**Density, maximum zone-centre phonon frequency without LO shift and elastic constant C11 of crystals of space group P-6m2 that contain tin**

For 11 crystals of space group P-6m2 that contain tin I have computed the density, maximum zone-centre phonon frequency without LO shift and elastic constant C11 with PET-OMat-S, using UPET. The results are collected in the table below.

| crystal | density (g/cm³) | max. phonon at Γ, no LO shift (cm⁻¹) | C11 (GPa) |
|---|---|---|---|
| Y2MgSnS6 | 3.455 | 371.3 | 73.21 |
| SrAlSn | 4.324 | 323.3 | 106.99 |
| MnGa2SnO6 | 5.655 | 683.9 | 102.77 |
| In2NiSnO6 | 6.402 | 667.8 | 181.12 |
| Cr4AlSnC2 | 6.516 | 636.1 | 247.38 |
| Ni2CuSn | 8.118 | 278.2 | 122.91 |
| LaCeRu2Sn2 | 8.604 | 194.8 | 79.10 |
| InNi9Sn2 | 8.633 | 250.6 | 117.75 |
| CoAg2Sn2 | 8.804 | 204.0 | 143.68 |
| AgPd2Sn | 9.133 | 183.9 | 99.08 |
| AgAu2Sn | 11.463 | 154.1 | 73.22 |

Of the crystals in the table, AgAu2Sn has the highest density, 11.463 g/cm³, and Y2MgSnS6 the lowest, 3.455 g/cm³. There is a tendency, though not a strict one, for the density to decrease as the maximum zone-centre phonon frequency without LO shift increases. Consider MnGa2SnO6 and Y2MgSnS6. The maximum zone-centre phonon frequency without LO shift is 683.9 cm⁻¹ for MnGa2SnO6 and 371.3 cm⁻¹ for Y2MgSnS6, so MnGa2SnO6 has the higher maximum zone-centre phonon frequency without LO shift. Its density, however, is higher: 5.655 g/cm³, as against 3.455 g/cm³. The 3 crystals that contain silver have a mean density of 9.800 g/cm³, the others one of 6.463 g/cm³.